Below are calculated values of the Fermi velocity and volume per atom for 9 crystals that contain nitrogen, obtained with PBEsol in GPAW 26.7.0.

```
crystal            mean Fermi velocity (×10⁵ m/s)  volume per atom (Å³)
Ca2N (R-3m)                                  4.59                23.313
In2SbN (P4/mmm)                              5.39                20.993
Sn2NCl (P-4m2)                               4.22                20.898
HfWN (P3m1)                                  6.44                13.424
TaN (zinc blende)                            3.62                13.127
MoN (zinc blende)                            3.83                12.150
TiNbCN (P-6m2)                               5.18                11.964
AlMoN2 (R-3m)                                6.16                 9.005
CrMoN2 (P-3m1)                               4.54                 8.858
```

Sorting the crystals by volume per atom gives no clear ordering of the Fermi velocity. At one end of the range sits Ca2N, whose volume per atom is 23.313 Å³, and at the other end sits CrMoN2, with 8.858 Å³. In2SbN and Sn2NCl have nearly the same volume per atom (20.993 Å³ and 20.898 Å³), yet their Fermi velocity differs clearly, 5.39 ×10⁵ m/s against 4.22 ×10⁵ m/s. Averaged over the 3 crystals that contain molybdenum, the volume per atom is 10.004 Å³, whereas the remaining crystals average 17.287 Å³.